Calculations with PBEsol in FLEUR gave the densities of states near the Fermi level shown below for 11 crystals of space group R3. The mean atomic mass is not a calculated result. It follows from the chemical formula.

```
crystal     mean atomic mass (u)  DOS within 0.2 eV of the Fermi level (states/eV per atom)
V3FeSi4                     40.1                                                      0.666
Mn3FeSi4                    41.6                                                      0.793
FeCo3Si4                    43.1                                                      0.742
Ni3PtSi4                    60.4                                                      0.386
FeRuBi2O6                   67.1                                                      0.643
InCo4Ge3                    71.1                                                      0.757
NiIr3Si4                    93.5                                                      0.286
Zr3GaMo3Sn                  93.7                                                      1.115
Zr3Nb3SnSb                  99.1                                                      1.366
Ir3RuSi3Ge                 104.3                                                      0.548
AgAu3Sn4                   146.7                                                      0.442
```

Zr3Nb3SnSb has the highest density of states near the Fermi level in the table, 1.366 states/eV per atom, and NiIr3Si4 the lowest, 0.286 states/eV per atom. In this table, the density of states near the Fermi level and the mean atomic mass show no clear relation. For the 3 crystals that contain tin, the mean density of states near the Fermi level is 0.974 states/eV per atom, compared with 0.603 states/eV per atom for the others.